The following table holds calculated formation energy, longitudinal speed of sound and shear modulus for 7 crystals that contain fluorine. The calculations used PBEsol and were run in the unnamed code.

| crystal | structure | formation energy (eV/atom) | longitudinal speed of sound (km/s) | shear modulus (GPa) |
|---|---|---|---|---|
| YSc2F9 | Cmmm | −3.9992 | 7.08 | 36.8 |
| MnZnF6 | Fm-3m | −2.3114 | 6.36 | 36.1 |
| Ca2Cl3F | Pmn2_1 | −2.7855 | 4.48 | 18.2 |
| ZnTlF3 | cubic perovskite | −2.0746 | 4.03 | 31.7 |
| Cs3KF4 | Pm-3m | −2.6444 | 3.13 | 11.6 |
| Ba4I2BrClF4 | I4mm | −3.1373 | 3.11 | 15.3 |
| Cs3RbF4 | Pm-3m | −2.6549 | 3.00 | 11.3 |

No crystal here exceeds ZnTlF3 in formation energy, and none falls below YSc2F9. No tendency connects the longitudinal speed of sound with the formation energy among these crystals.